We calculated the longitudinal speed of sound, effective electron mass and mean nearest-neighbour distance for 8 crystals of space group P4/mmm, using r2SCAN in GPAW, and collected the results in the table that follows. The mean atomic mass column is different from the others, since it comes straight from the formula rather than from any calculation.

| crystal | longitudinal speed of sound (km/s) | electron mass (mₑ) | mean nearest-neighbour distance (Å) | mean atomic mass (u) |
|---|---|---|---|---|
| ScInN2 | 7.482 | 0.14 | 2.286 | 46.9 |
| CaMgSe2 | 5.298 | 0.30 | 2.868 | 55.6 |
| Li2BrCl | 4.583 | 0.41 | 2.654 | 32.3 |
| SrCa2AsBr3 | 4.321 | 0.43 | 3.008 | 68.9 |
| Sr2CaAsBr3 | 4.104 | 0.43 | 3.052 | 75.7 |
| K2IBr | 2.877 | 0.37 | 3.437 | 71.2 |
| RbTlH2 | 2.436 | 0.23 | 2.983 | 73.0 |
| Cs2IBr | 2.165 | 0.32 | 3.792 | 118.2 |

Of all the crystals here, the longitudinal speed of sound is highest for ScInN2 (7.482 km/s) and lowest for Cs2IBr (2.165 km/s). On the whole, the higher the mean atomic mass, the lower the longitudinal speed of sound, as a rule rather than without fail. The tendency does not hold for every pair. ScInN2 has the higher mean atomic mass (46.9 u against 32.3 u for Li2BrCl), yet its longitudinal speed of sound of 7.482 km/s is higher than that of Li2BrCl, at 4.583 km/s.